# Crystals that contain chlorine: effective electron mass, band gap and volume per atom

For 10 crystals that contain chlorine I give here the effective electron mass, band gap and volume per atom. The values come from my own calculations with rev-vdW-DF2, run in Quantum ESPRESSO 7.5.

```
crystal      structure  electron mass (mₑ)  band gap (eV)  volume per atom (Å³)
LiCl            I4/mmm                0.53          5.450                20.128
BaSnCl4           R-3m                0.75          3.629                29.883
BaGeCl4         P4/nmm                0.50          2.926                26.717
HgCl2           Cmc2_1                0.55          2.671                28.804
HgCl            I4/mmm                0.56          2.248                27.776
Ge3SnCl8         P-6m2                1.41          1.964                28.607
Mg3Bi2S2Cl8       C2/m                0.93          1.826                24.663
ZnPbNCl           P3m1                0.34          1.363                22.739
LiAgCl2         P4/mmm                0.30          1.293                19.838
Ge2NCl          Pmn2_1                0.41          0.873                17.804
```

Where one crystal has a larger effective electron mass than another, its volume per atom is usually larger too. Compare Mg3Bi2S2Cl8 and HgCl2. Although the effective electron mass of Mg3Bi2S2Cl8 (0.93 mₑ) is larger than that of HgCl2 (0.55 mₑ), the volume per atom of Mg3Bi2S2Cl8 (24.663 Å³) is smaller than that of HgCl2 (28.804 Å³). I find the largest volume per atom for BaSnCl4 and the smallest for Ge2NCl, at 29.883 Å³ and 17.804 Å³ respectively.